The table lists the mean nearest-neighbour distance and lattice parameter c of 15 crystals of space group Cm that contain sulfur. I calculated all values with HSE06 in VASP.

```
crystal          mean nearest-neighbour distance (Å)  c (Å)
GaAgHg2Se3S                                     2.45   7.15
Cd4TeSeS2                                       2.61   7.50
Mg4TeS3                                         2.49   7.18
ZnIn2Se3S                                       2.45   5.67
Cu2HgSnSeS3                                     2.39   6.84
Cd4Te2SeS                                       2.66   7.69
Mg5TeSeS3                                       2.57   8.52
Zr2Hf2SeS7                                      2.55   7.32
Au2HgSiTe3S                                     2.45   7.34
AlGa3Te2S4                                      2.35   7.12
Mg5TeSe3S                                       2.64   8.70
Al3GaTe2S4                                      2.34   7.11
Ga4Te2SeS3                                      2.37   7.18
Na4TiZn2SnSe6S2                                 2.52   7.59
Cd4SeS3                                         2.56   7.30
```

Where the mean nearest-neighbour distance is larger, the lattice parameter c is mostly larger too. Against this trend, ZnIn2Se3S has a lattice parameter c of 5.67 Å, which is smaller than the 7.12 Å of AlGa3Te2S4, although its mean nearest-neighbour distance of 2.45 Å is larger than the 2.35 Å of AlGa3Te2S4.

The same kind of exception appears when I compare Mg4TeS3 with Au2HgSiTe3S. The mean nearest-neighbour distance of Mg4TeS3 is 2.49 Å and that of Au2HgSiTe3S is 2.45 Å, so Mg4TeS3 has the larger mean nearest-neighbour distance. Even so, the lattice parameter c of Mg4TeS3 (7.18 Å) is smaller than that of Au2HgSiTe3S (7.34 Å). The largest lattice parameter c in the table belongs to Mg5TeSe3S (8.70 Å), the smallest to ZnIn2Se3S (5.67 Å). For the crystals that contain magnesium, 3 in all, the mean lattice parameter c comes to 8.13 Å, against 7.15 Å for the remaining ones. Not all of these crystals are known to be makeable, and some exist only on paper. Calculations like these do not settle that.